The density, mean nearest-neighbour distance, maximum zone-centre phonon frequency without LO shift and minimum optical phonon frequency of 11 crystals that contain titanium are given below. These values come from calculations with MACE-MPA-0+D3(BJ) in MACE.

```
crystal            structure  density (g/cm³)  mean nearest-neighbour distance (Å)  max. phonon at Γ, no LO shift (cm⁻¹)  min. optical phonon at Γ (cm⁻¹)
Mg4TiSiO8              F-43m             3.54                                 1.84                                 804.6                           180.37
Ca2ZrTiO6               Pmm2             3.86                                 2.01                                 769.2                            83.99
HfTiPb2O6               Pmm2             8.98                                 2.06                                 703.2                           −57.31
Ba2SrTi3O9              P3m1             5.64                                 2.06                                 792.1                           100.71
Sr2HfTiO6               Amm2             6.28                                 2.08                                 800.4                            73.68
Sr3HfTi2O9            P4/mmm             5.93                                 2.13                                 824.9                          −167.68
BaSr2Ti3O9             P-3m1             5.40                                 2.13                                 795.6                          −118.81
PbTiO3      cubic perovskite             8.17                                 2.14                                 476.3                          −154.99
RbTiCuN2               P-4m2             4.53                                 2.19                                 494.9                            53.44
HfTiSe4             I4_1/amd             5.81                                 2.42                                 295.9                           −35.50
TiNbI8                    C2             5.24                                 2.69                                 235.9                            27.85
```

Compare any two crystals in the table. In most cases, the one with the higher maximum zone-centre phonon frequency without LO shift has the smaller mean nearest-neighbour distance. An example against the trend is Sr3HfTi2O9 compared with Ca2ZrTiO6. With 824.9 cm⁻¹ against 769.2 cm⁻¹, Sr3HfTi2O9 has the higher maximum zone-centre phonon frequency without LO shift. Its mean nearest-neighbour distance, however, is larger: 2.13 Å against 2.01 Å. The mean nearest-neighbour distance ranges from 1.84 Å for Mg4TiSiO8 to 2.69 Å for TiNbI8. So TiNbI8 has the largest value, and Mg4TiSiO8 has the smallest. Look at the signs of the phonon frequencies in the table. A negative value marks an imaginary frequency. Such a frequency tells us that this form of the structure is not stable.